## Crystals that contain tantalum: mean nearest-neighbour distance, minimum optical phonon frequency and longitudinal speed of sound

The table below gives the mean nearest-neighbour distance, minimum optical phonon frequency and longitudinal speed of sound of 6 crystals that contain tantalum, calculated with PET-MAD-S 1.6 in UPET. The mean atomic mass follows from the formula of each crystal and was not calculated.

```
crystal   structure  mean nearest-neighbour distance (Å)  min. optical phonon at Γ (cm⁻¹)  mean atomic mass (u)  longitudinal speed of sound (km/s)
TaVN2          Pmm2                               2.1446                            236.1                    65                               7.475
TaNbP4           Cm                               2.4542                            145.8                    66                               6.176
TaNb5P6          Cm                               2.5386                            112.1                    69                               6.452
TaAlRu         Amm2                               2.6130                             10.8                   103                               5.241
HfTaSi         Pnma                               2.6367                             90.2                   129                               4.808
TaNb5Bi6         Cm                               2.8705                             56.2                   158                               4.261
```

A higher longitudinal speed of sound usually goes with a smaller mean nearest-neighbour distance in this table. This is a tendency, and it has exceptions. TaNb5P6 and TaNbP4 run against this: TaNb5P6 has the higher longitudinal speed of sound (6.452 km/s against 6.176 km/s), yet its mean nearest-neighbour distance is larger (2.5386 Å against 2.4542 Å). The longitudinal speed of sound runs from 4.261 km/s for TaNb5Bi6 up to 7.475 km/s for TaVN2.